Calculated maximum zone-centre phonon frequency without LO shift, band gap, minimum optical phonon frequency and isotopically pure lattice thermal conductivity at 300 K of crystals that contain phosphorus

The table below listed the maximum zone-centre phonon frequency without LO shift, band gap, minimum optical phonon frequency and isotopically pure lattice thermal conductivity at 300 K of 10 crystals that contain phosphorus, all calculated with PBEsol in the unnamed code.

```
crystal  structure  max. phonon at Γ, no LO shift (cm⁻¹)  band gap (eV)  min. optical phonon at Γ (cm⁻¹)  lattice thermal conductivity at 300 K, single isotopes (W/(m K))
InP       P4_2/mnm                                341.96          0.710                             18.9                                                              22.5
GaIn5P6       P3m1                                356.05          0.435                             34.8                                                              35.6
AgP2        P2_1/c                                468.16          0.551                             56.3                                                               1.4
AlIn2P3       Imm2                                418.28          1.291                             67.0                                                              30.4
ZnSnP2       I-42d                                350.18          0.797                             79.6                                                              44.9
CuP2        P2_1/c                                488.20          0.708                             92.4                                                               4.1
InPO4     I4_1/amd                               1029.71          3.113                             97.9                                                               6.7
YPO4      I4_1/amd                               1037.04          5.965                            111.4                                                              15.7
LuPO4     I4_1/amd                               1047.43          5.978                            114.4                                                              14.4
ScPO4     I4_1/amd                               1061.02          4.708                            118.3                                                              16.2
```

Reading down the column, we found the highest maximum zone-centre phonon frequency without LO shift for ScPO4 (1061.02 cm⁻¹) and the lowest maximum zone-centre phonon frequency without LO shift for InP (341.96 cm⁻¹). When the crystals were compared by maximum zone-centre phonon frequency without LO shift and by minimum optical phonon frequency, a higher maximum zone-centre phonon frequency without LO shift was mostly matched by a higher minimum optical phonon frequency. This did not hold for AgP2 and ZnSnP2. Although the maximum zone-centre phonon frequency without LO shift was higher for AgP2 (468.16 cm⁻¹) than for ZnSnP2 (350.18 cm⁻¹), the minimum optical phonon frequency of AgP2 (56.3 cm⁻¹) was lower than that of ZnSnP2 (79.6 cm⁻¹). For the 4 entries that contain oxygen, the mean maximum zone-centre phonon frequency without LO shift came to 1043.80 cm⁻¹, whereas the other entries gave 403.81 cm⁻¹.